For 16 crystals that contain hydrogen, the table gives the mean nearest-neighbour distance, minimum direct gap and effective hole mass as PBEsol calculations in VASP 6.6.1 yield them. The mean atomic mass does not come from the calculations but follows directly from the formula.

```
crystal             mean nearest-neighbour distance (Å)  mean atomic mass (u)  minimum direct gap (eV)  hole mass (mₑ)
ZnH2SO5 (P-1)                                    1.3876                    20                      4.4           1.948
NaLiH2 (P4/mmm)                                  2.2252                     8                      3.8           0.647
Rb2CaH4 (I4/mmm)                                 2.4188                    31                      3.1           1.365
ZnH4SN2 (P2_1)                                   1.3259                    16                      3.1           0.668
KLaMgH6 (P3m1)                                   2.0612                    23                      2.8           0.985
ZrWH2O6 (R-3)                                    1.5595                    37                      2.5           0.749
TiWH2O6 (R3)                                     1.5318                    33                      2.5           0.973
RbScH4 (I-4m2)                                   2.0579                    22                      2.1           0.763
NaH2N (Fddd)                                     1.3811                    10                      1.9           2.184
Al2H2C (I-4m2)                                   1.8084                    14                      1.8           0.948
Ag2HIO (Pnma)                                    1.8243                    72                      1.4           1.484
KLuCdH6 (P3m1)                                   2.0452                    37                      1.3           0.312
Y2H2C (I-4m2)                                    2.1922                    38                      1.3           0.410
AgHS (Pmc2_1)                                    1.7319                    47                      1.2           0.589
In2H2C (I-4m2)                                   2.0300                    49                      1.1           0.305
Ca5As3H (P6_3/mcm)                               2.8117                    47                      0.5           0.173
```

On the whole, the minimum direct gap falls as the mean atomic mass rises: where the mean atomic mass is higher, the minimum direct gap is mostly smaller. Rb2CaH4 and NaH2N run against this trend: Rb2CaH4 has the higher mean atomic mass (31 u against 10 u), yet its minimum direct gap is larger, 3.1 eV against 1.9 eV.

A mean minimum direct gap of 1.4 eV characterizes the 3 crystals that contain carbon, while the remaining crystals average 2.4 eV. At the top of the range in minimum direct gap stands ZnH2SO5 with 4.4 eV. At the bottom stands Ca5As3H with 0.5 eV.

These calculations leave open whether every crystal listed here can be made. Some exist only on paper.